Computed work function and density of states near the Fermi level of films with (100) faces

Below are 18 films with (100) faces with their work function and density of states near the Fermi level. All values are calculated: r2SCAN, run in VASP 6.6.1. The structures were relaxed beforehand with PBE.

```
crystal,crystal structure,film,work function (eV),DOS within 0.2 eV of the Fermi level (states/eV per atom)
SrLaBi(100),I4/mmm,4.9 Å,2.765,1.79
TiNi(100),Cmcm,5.6 Å,3.083,0.97
Nb4CN2(100),I4/mmm,11.1 Å,3.313,0.48
Zr4TiC5(100),C2/m,19.0 Å,3.438,0.27
Ti4CN(100),Cmmm,10.6 Å,3.630,0.83
ZrHf5N6(100),C2/m,4.8 Å,3.716,0.64
TiSi(100),Cmmm,9.1 Å,3.925,0.76
LaRh2As2(100),P4/nmm,6.5 Å,3.943,0.60
LaRhGe3(100),I4mm,6.7 Å,3.973,0.33
LaNiIrAs2(100),P4/nmm,8.7 Å,4.059,0.61
TiSiGe(100),Fdd2,6.2 Å,4.065,0.67
TiMoSi2(100),Pmn2_1,4.0 Å,4.433,0.77
NiCu5(100),C2/m,11.4 Å,4.482,0.42
V2Ga5(100),P4/mbm,4.5 Å,4.503,0.86
NbPd3(100),I4/mmm,7.9 Å,4.670,0.88
GaIn2Te3(100),Immm,8.7 Å,4.735,0.41
PdSi(100),–,"11 Å, Si at the surface",4.922,0.39
PdIrGe(100),P4/nmm,3.9 Å,5.023,0.82
```

- The density of states near the Fermi level ranges from 0.27 states/eV per atom for Zr4TiC5(100) to 1.79 states/eV per atom for SrLaBi(100).
- The density of states near the Fermi level and the work function show no clear connection here.
- For Ti4CN(100) and PdIrGe(100) the density of states near the Fermi level is almost equal (0.83 states/eV per atom, 0.82 states/eV per atom). Their work functions differ clearly, 3.630 eV and 5.023 eV.